Mean nearest-neighbour distance, density and formation energy across a set of crystals of space group R-3m

Below, 9 crystals of space group R-3m are compared by their mean nearest-neighbour distance, density and formation energy, each calculated with MACE-MPA-0 as implemented in MACE.

```
crystal,mean nearest-neighbour distance (Å),density (g/cm³),formation energy (eV/atom)
Sc3NO3,2.07,3.711,-3.08
Sc5PN4,2.28,4.078,-1.79
Ti4C3N,2.14,4.993,-1.12
CoMoSi4,2.33,5.265,-0.25
RbIrS2,2.60,5.573,-0.40
Zr2CN,2.32,6.870,-1.37
CuRh,2.65,10.365,0.06
TaV,2.74,11.764,0.28
CuW,2.71,14.349,0.41
```

Of all entries, CuW shows the highest formation energy, 0.41 eV/atom, and Sc3NO3 the lowest, -3.08 eV/atom. There is a general trend for the mean nearest-neighbour distance to be larger where the formation energy is higher. Ti4C3N does not fit this tendency: its formation energy is higher than that of Sc5PN4 (-1.12 eV/atom against -1.79 eV/atom), yet its mean nearest-neighbour distance is smaller (2.14 Å against 2.28 Å). On average, the formation energy comes to -1.84 eV/atom for the 4 crystals that contain nitrogen and to 0.02 eV/atom for the others.